### Calculated values: surface energy and band gap of films with (11-20) faces

For 12 films with (11-20) faces I calculated surface energy and band gap with PBE. The runs were done in VASP, and the results are in the table.

| crystal | crystal structure | film | surface energy (J/m²) | band gap (eV) |
|---|---|---|---|---|
| MgCdTe2(11-20) | R3m | 13.9 Å | 0.3 | 1.670 |
| MgZnSeS(11-20) | P3m1 | 4.0 Å | 0.3 | 3.103 |
| BaHgO2(11-20) | R-3m | 4.2 Å | 0.3 | 2.643 |
| AlInAs2(11-20) | R3m | 8.4 Å | 0.5 | 1.244 |
| Al4GaSb5(11-20) | R3m | 8.8 Å | 0.5 | 0.750 |
| SrAl2Si2(11-20) | P-3m1 | 6.3 Å | 0.8 | 0.000 |
| SiPbC2(11-20) | P3m1 | 8.6 Å | 0.9 | 0.000 |
| Al2NiAg(11-20) | R3m | 8.6 Å | 1.1 | 0.000 |
| TiCu(11-20) | WC type | 6.8 Å | 1.6 | 0.000 |
| Hf(11-20) | hcp | 8.0 Å | 1.9 | 0.000 |
| FeNiPt(11-20) | P3m1 | 4.0 Å | 2.0 | 0.000 |
| Nb2BP(11-20) | P6_3/mmc | 6.7 Å | 2.8 | 0.000 |

Sorting by surface energy roughly reverses the order by band gap, with a higher surface energy usually meaning a smaller band gap.